The density of states near the Fermi level and maximum shift of a host atom of lithium vacancies in crystals that contain lithium

Calculations with PBEsol in VASP yield the density of states near the Fermi level and maximum shift of a host atom for 20 lithium vacancies in crystals that contain lithium. These values make up the table.

```
crystal     crystal structure                                                                defect  DOS within 0.4 eV of the Fermi level (states/eV per atom)  max. shift of a host atom (Å)
LiPd2Ge               Heusler                                          Li vacancy, cell of 31 atoms                                                        0.5                          0.044
Sr4LiMg                  I422                                          Li vacancy, cell of 23 atoms                                                        1.2                          0.205
LiMg2Pt               Heusler                                          Li vacancy, cell of 31 atoms                                                        0.3                          0.104
LiHg2Bi               Heusler                                          Li vacancy, cell of 31 atoms                                                        0.3                          0.025
LiGa2Pd               Heusler                                          Li vacancy, cell of 31 atoms                                                        0.2                          0.114
CaLi2             cubic Laves                                          Li vacancy, cell of 23 atoms                                                        0.8                          0.047
LiInO                  P4/mmm                                          Li vacancy, cell of 23 atoms                                                        0.2                          0.151
Li2AlPd                 F-43m                  Li vacancy (next to 4 Al and 4 Li), cell of 63 atoms                                                        0.4                          0.417
Li3Sb              Cu3Au type                            Li vacancy (site 2 of 2), cell of 31 atoms                                                        0.4                          0.178
Ba3LiN               P6_3/mmc                                          Li vacancy, cell of 29 atoms                                                        0.8                          0.037
LiZn                CsCl type                                          Li vacancy, cell of 31 atoms                                                        0.3                          0.218
LiCoAs                 P4/nmm                                          Li vacancy, cell of 23 atoms                                                        0.7                          0.080
Li5AlAgSn                 R3m      Li vacancy (next to 3 Ag, 3 Al, 7 Li and 1 Sn), cell of 31 atoms                                                        0.3                          0.208
Li2InAg                 F-43m                  Li vacancy (next to 4 In and 4 Li), cell of 31 atoms                                                        0.3                          0.116
LiTi2O4                spinel                                          Li vacancy, cell of 27 atoms                                                        0.3                          0.049
LiC6                   P6/mmm  Li vacancy, −3% biaxial strain in the (0001) plane, cell of 41 atoms                                                        0.2                          0.014
Li                       R-3m                            Li vacancy (site 1 of 2), cell of 47 atoms                                                        0.5                          0.082
Li2CdGe2Sn                R3m                           Li vacancy (10-fold site), cell of 23 atoms                                                        0.2                          0.082
Li2Si                    R-3m                           Li vacancy (13-fold site), cell of 23 atoms                                                        0.2                          0.194
LiNb2O4                  Pnnm                                          Li vacancy, cell of 27 atoms                                                        0.5                          0.082
```

Within this set, knowing the maximum shift of a host atom of a crystal says little about its density of states near the Fermi level. The Li vacancy in Sr4LiMg and the Li vacancy in Li5AlAgSn match closely in maximum shift of a host atom, at 0.205 Å and 0.208 Å respectively. Their densities of states near the Fermi level, 1.2 states/eV per atom and 0.3 states/eV per atom, do not. Of all crystals in the table, the Li vacancy in Li2AlPd has the largest maximum shift of a host atom, at 0.417 Å. The smallest maximum shift of a host atom belongs to the Li vacancy in LiC6, at 0.014 Å.